# Crystals of space group F-43m: volume per atom and density

For 9 crystals of space group F-43m, the table gives the volume per atom and density as calculated with WC in SIESTA. Unlike the other columns, the mean atomic mass is not a calculated result but follows from the formula.

\begin{tabular}{lrrr}
\hline
crystal & mean atomic mass (u) & volume per atom (Å³) & density (g/cm³) \\
\hline
Cs2KGaCl6 & 59 & 32.820 & 3.0 \\
CaSO4 & 23 & 25.393 & 1.5 \\
Sc2InPd & 78 & 18.914 & 6.8 \\
Mg2InPd & 67 & 18.319 & 6.1 \\
InCu2Ag & 87 & 15.331 & 9.5 \\
Li2AlAg & 37 & 15.296 & 4.0 \\
InNi4Bi & 93 & 14.338 & 10.8 \\
Ni2PdSn & 86 & 13.854 & 10.3 \\
TaMnAlCo & 80 & 12.823 & 10.4 \\
\hline
\end{tabular}

Where the density is higher, the volume per atom tends to be smaller. Compare Sc2InPd and Li2AlAg. The density of Sc2InPd is higher, 6.8 g/cm³ against 4.0 g/cm³, but its volume per atom is larger: 18.914 Å³ against 15.296 Å³.

Sc2InPd has the larger volume per atom, yet it is the denser of the two. The reason is that its atoms are heavier on average, 78 u against 37 u for Li2AlAg. Density is the mean atomic mass divided by the volume per atom, so the heavier atoms outweigh the extra room. Cs2KGaCl6 has the largest volume per atom in the table, 32.820 Å³, and TaMnAlCo has the smallest volume per atom, 12.823 Å³.